Results for crystals of space group R3m that contain selenium: Poisson's ratio, mean nearest-neighbour distance, elastic constant C33 and minimum optical phonon frequency

Using UPET with PET-MAD-S 1.6+D3(BJ), we calculated the Poisson's ratio, mean nearest-neighbour distance, elastic constant C33 and minimum optical phonon frequency of 10 crystals of space group R3m that contain selenium. The table summarizes the values.

| crystal | Poisson's ratio | mean nearest-neighbour distance (Å) | C33 (GPa) | min. optical phonon at Γ (cm⁻¹) |
|---|---|---|---|---|
| ZnPbSe2 | 0.283 | 2.576 | 24 | 25.10 |
| ZnPbTeSe | 0.282 | 2.683 | 26 | 25.71 |
| Al4TeSe2S | 0.245 | 2.467 | 30 | 21.08 |
| ZnSnSe2 | 0.249 | 2.542 | 43 | 39.70 |
| InSbTeSe2 | 0.305 | 2.812 | 45 | 44.04 |
| Cd4HgTe3Se2 | 0.362 | 2.722 | 69 | 17.52 |
| ZnHgTeSe | 0.339 | 2.591 | 92 | 28.36 |
| Zn2CdHgSe4 | 0.341 | 2.509 | 104 | 21.86 |
| Zn5Te3Se2 | 0.285 | 2.524 | 104 | 33.74 |
| Zn2Cd2SeS3 | 0.352 | 2.422 | 116 | 32.65 |

In most cases, a higher Poisson's ratio goes together with a higher elastic constant C33. Comparing Cd4HgTe3Se2 with Zn5Te3Se2 shows an exception. The Poisson's ratio of Cd4HgTe3Se2 is higher (0.362 against 0.285), while its elastic constant C33 is lower (69 GPa against 104 GPa). Although ZnPbSe2 and Zn5Te3Se2 share almost the same Poisson's ratio (0.283 against 0.285), the elastic constant C33 of ZnPbSe2 is 24 GPa and that of Zn5Te3Se2 is 104 GPa.